The table lists the mean nearest-neighbour distance and Poisson's ratio of 8 crystals of space group Pm-3m, calculated with PBEsol in Quantum ESPRESSO.

| crystal | mean nearest-neighbour distance (Å) | Poisson's ratio |
|---|---|---|
| Na3LiH4 | 2.32 | 0.16 |
| Ti3AlN4 | 2.09 | 0.22 |
| Zr3TiN4 | 2.24 | 0.24 |
| Y4SeS3 | 2.76 | 0.31 |
| Ba3PbSe4 | 3.23 | 0.28 |
| K4I3Cl | 3.42 | 0.28 |
| Pb4Te3S | 3.16 | 0.26 |
| Ca4SeO3 | 2.57 | 0.21 |

Where the mean nearest-neighbour distance is larger, the Poisson's ratio is usually higher too. Compare Na3LiH4 with Ti3AlN4: the mean nearest-neighbour distance is 2.32 Å against 2.09 Å, while the Poisson's ratio is 0.16 against 0.22, so Na3LiH4 has the lower Poisson's ratio despite the larger mean nearest-neighbour distance. Another case runs against the trend. Ca4SeO3 has a larger mean nearest-neighbour distance than Zr3TiN4, 2.57 Å against 2.24 Å, but its Poisson's ratio of 0.21 is lower than the 0.24 of Zr3TiN4. Y4SeS3 has the highest Poisson's ratio, 0.31, while Na3LiH4 has the lowest, 0.16.